# Calculated lattice parameter c and lattice parameter b of crystals of space group P2/c that contain nitrogen

You'll find 7 crystals of space group P2/c that contain nitrogen listed below together with their lattice parameter c and lattice parameter b, each calculated with PBE using VASP.

```
crystal,c (Å),b (Å)
MgZnPbN2,6.193,7.1506
CaMgZnN2,6.075,7.0152
Zr4CN,5.823,6.4905
Hf4CN,5.720,6.3913
YSc4GaN6,5.569,6.4599
Ti4CN,5.348,5.9404
MnMoN,4.900,5.7119
```

MgZnPbN2 has the largest lattice parameter b in the table, at 7.1506 Å, and MnMoN the smallest, at 5.7119 Å. There is a general tendency for the lattice parameter c to be larger where the lattice parameter b is larger. There are exceptions, such as YSc4GaN6 compared with Hf4CN. The lattice parameter b is larger for YSc4GaN6, at 6.4599 Å rather than 6.3913 Å, and yet the lattice parameter c is smaller, at 5.569 Å rather than 5.720 Å. Along Ti4CN 5.9404 Å, Zr4CN 6.4905 Å, Hf4CN 6.3913 Å, where one element moves down its group, the lattice parameter b does not change in a single direction.